The table lists the gap between filled and empty levels and maximum atomic spin moment of 7 point defects in crystals that contain germanium, calculated with PBE+D3 in VASP. The structures used here had been relaxed with PBEsol in a previous step.

```
crystal	crystal structure	defect	gap between filled and empty levels (eV)	max. spin moment of an atom (μB)
SiGeO4	P2_1	Ge vacancy, cell of 23 atoms	1.1	0.79
Si3GeO8	C2	Si vacancy (site 2 of 2), cell of 47 atoms	0.7	0.74
Si2GeO6	C2	Ge vacancy, cell of 35 atoms	0.3	0.74
Si3Ge3N8	R3	Ge vacancy, cell of 27 atoms	0.0	0.51
Si5GeN8	Pm	C-doped, cell of 28 atoms	0.6	0.37
Si2GeN4	P2_1/m	O-doped, cell of 28 atoms	0.2	0.32
Ge3N4	I-43d	N interstitial, cell of 29 atoms	0.2	0.30
```

The Ge vacancy in SiGeO4 shows the largest gap between filled and empty levels in the table, 1.1 eV, while the Ge vacancy in Si3Ge3N8 shows the smallest, 0.0 eV. The gap between filled and empty levels and the maximum atomic spin moment tend to rise together: a larger gap between filled and empty levels usually comes with a larger maximum atomic spin moment.

O-doped Si2GeN4 does not follow this tendency: its gap between filled and empty levels is larger than that of the Ge vacancy in Si3Ge3N8 (0.2 eV compared with 0.0 eV), yet its maximum atomic spin moment is smaller (0.32 μB compared with 0.51 μB). The mean gap between filled and empty levels is 0.2 eV for the 4 crystals that contain nitrogen and 0.7 eV for all others.